Calculated substitution energy, distance to the site's neighbours, density of states near the Fermi level and change in volume per atom of scandium-doped crystals that contain titanium

The table lists the substitution energy, distance to the site's neighbours, density of states near the Fermi level and change in volume per atom of 11 scandium-doped crystals that contain titanium, calculated with PBE in VASP.

```
crystal    crystal structure                                                              defect  substitution energy (eV)  mean distance to neighbours (Å)  DOS within 0.4 eV of the Fermi level (states/eV per atom)  change in volume (%)
ZrHfTiN3                P3m1                                          Sc-doped, cell of 24 atoms                     −0.61                           2.2615                                                       0.35                 −0.57
Zr3TiN4                 R-3m                                          Sc-doped, cell of 32 atoms                     −0.53                           2.2595                                                       0.35                 −0.40
HfTi2C3                P-3m1                                          Sc-doped, cell of 24 atoms                      1.10                           2.2890                                                       0.18                 −0.21
ZrTiSi4                 F222                                          Sc-doped, cell of 36 atoms                      0.58                           2.7608                                                       0.39                 −0.17
HfTi3Si4                  Pm                                          Sc-doped, cell of 32 atoms                      0.09                           2.7026                                                       0.42                  0.20
TiTa2WSi4               Pmm2                                          Sc-doped, cell of 32 atoms                     −0.10                           2.8408                                                       0.48                  0.27
TiTaAl6               P4/mmm   Sc-doped, +1% biaxial strain in the (001) plane, cell of 32 atoms                      0.22                           2.8835                                                       0.33                  0.71
Ti                       hcp                                          Sc-doped, cell of 36 atoms                      0.23                           2.9531                                                       1.24                  0.89
TiCoNiSi3                R3m  Sc-doped, −1% biaxial strain in the (0001) plane, cell of 24 atoms                      0.57                           2.6647                                                       0.45                  0.98
TiSi                    Cmmm                                          Sc-doped, cell of 32 atoms                      0.27                           2.8249                                                       0.63                  1.20
TiAl6W                P4/mmm                                          Sc-doped, cell of 32 atoms                      0.28                           2.8434                                                       0.36                  1.29
```

Crystals with a larger change in volume per atom mostly have a larger distance to the site's neighbours as well. The tendency fails for Sc-doped TiCoNiSi3 and Sc-doped TiTa2WSi4. Although Sc-doped TiCoNiSi3 has the larger change in volume per atom (0.98 % against 0.27 %), its distance to the site's neighbours is smaller (2.6647 Å against 2.8408 Å).